For 10 crystals of space group Pm-3m, the table gives the density, effective electron mass and lattice parameter a as obtained from r2SCAN calculations carried out with GPAW. The column with the mean atomic mass is taken from the formula of each crystal rather than computed.

| crystal | density (g/cm³) | mean atomic mass (u) | electron mass (mₑ) | a (Å) |
|---|---|---|---|---|
| Li4BrCl3 | 2.496 | 26.8 | 0.439 | 5.2214 |
| CsRb3H4 | 2.855 | 49.2 | 0.490 | 6.1161 |
| K3IO | 2.914 | 52.0 | 0.348 | 5.2931 |
| Na4Br3F | 3.075 | 43.8 | 0.382 | 5.7423 |
| BaSr3S4 | 3.755 | 66.1 | 0.426 | 6.1597 |
| Li12BiSb3 | 3.794 | 41.1 | 0.320 | 6.6020 |
| Ca3MgSe4 | 3.827 | 57.6 | 0.214 | 5.8457 |
| NaLi3I4 | 3.915 | 68.9 | 0.315 | 6.1614 |
| Ca3ZnO4 | 4.016 | 31.2 | 0.238 | 4.6908 |
| Li12Bi3Sb | 4.631 | 52.0 | 0.329 | 6.6816 |

- Crystals with a larger effective electron mass tend to have a lower density, although the trend is not without exceptions.
- Li12Bi3Sb and Ca3MgSe4 go against this trend. Li12Bi3Sb has the larger effective electron mass of the two (0.329 mₑ against 0.214 mₑ), yet its density, 4.631 g/cm³, is higher than that of Ca3MgSe4, 3.827 g/cm³.
- The largest effective electron mass in the table belongs to CsRb3H4 (0.490 mₑ), the smallest to Ca3MgSe4 (0.214 mₑ).